Below are the density, mean nearest-neighbour distance and minimum direct gap of 8 crystals of three elements, all computed with LDA using CP2K.

| crystal | density (g/cm³) | mean nearest-neighbour distance (Å) | minimum direct gap (eV) |
|---|---|---|---|
| TiSiO4 (F-43m) | 1.9 | 1.641 | 4.347 |
| B5Sb2P3 (R3m) | 4.7 | 1.990 | 1.588 |
| MgCdTe2 (P-4m2) | 4.9 | 2.782 | 1.392 |
| Sc4GaN5 (C2/m) | 5.0 | 2.179 | 1.177 |
| Sc3InN4 (R-3m) | 5.6 | 2.226 | 1.554 |
| AlIn2N3 (P3m1) | 6.1 | 2.004 | 0.441 |
| InBN2 (Pmn2_1) | 6.6 | 1.693 | 1.198 |
| Zn2SnO4 (Imma) | 6.6 | 1.998 | 0.955 |

Of the crystals, 3 contain indium. Their mean density is 6.1 g/cm³, against 4.6 g/cm³ for the others. A higher density tends to go with a smaller minimum direct gap. InBN2 goes against this: its density is higher than that of AlIn2N3 (6.6 g/cm³ against 6.1 g/cm³), yet its minimum direct gap is larger (1.198 eV against 0.441 eV).